Listed are 15 point defects in crystals that contain carbon with their change in volume per atom and distance to the site's neighbours, each calculated with PBE in VASP.

| crystal | crystal structure | defect | change in volume (%) | mean distance to neighbours (Å) |
|---|---|---|---|---|
| HfSiC2 | P6_3mc | 25% N | -2.587 | 2.02 |
| VInC2 | P3m1 | 25% N | -1.821 | 1.89 |
| LaB4C2 | Amm2 | Hf-doped, cell of 28 atoms | -1.235 | 3.00 |
| Al2CS | R3m | N-doped, −2% biaxial strain in the (0001) plane, cell of 28 atoms | -0.766 | 1.97 |
| Ca3TeC | Pm-3m | Br-doped, cell of 35 atoms | 0.176 | 3.62 |
| CoCO3 | R-3c | 25% Cu | 0.267 | 2.17 |
| HfTi2CN2 | P3m1 | Zr-doped, cell of 24 atoms | 0.327 | 2.27 |
| HfTi3CN3 | P4/mmm | F-doped, cell of 32 atoms | 1.695 | 2.41 |
| Hf2Ti2NbC5 | R3m | 20% B | 2.226 | 2.34 |
| NbC | rock salt | 12.5% Sn | 2.290 | 2.28 |
| TaNbC2 | P-6m2 | 5.56% P | 2.452 | 2.40 |
| B13C2 | R-3m | Cl-doped, cell of 30 atoms | 3.280 | 1.75 |
| TiNb2C3 | Immm | Si-doped, cell of 30 atoms | 3.380 | 2.41 |
| TaNb2CN2 | P3m1 | 12.5% Bi | 3.760 | 2.46 |
| Si3GeC2 | Imm2 | 10% P | 4.448 | 2.26 |

No evident pattern links the distance to the site's neighbours to the change in volume per atom among these crystals. The distance to the site's neighbours ranges from 1.75 Å for Cl-doped B13C2 to 3.62 Å for Br-doped Ca3TeC. The distance to the site's neighbours hardly separates Zr-doped HfTi2CN2 from Si3GeC2 with 10% P, at 2.27 Å and 2.26 Å, while the change in volume per atom does, at 0.327 % and 4.448 %.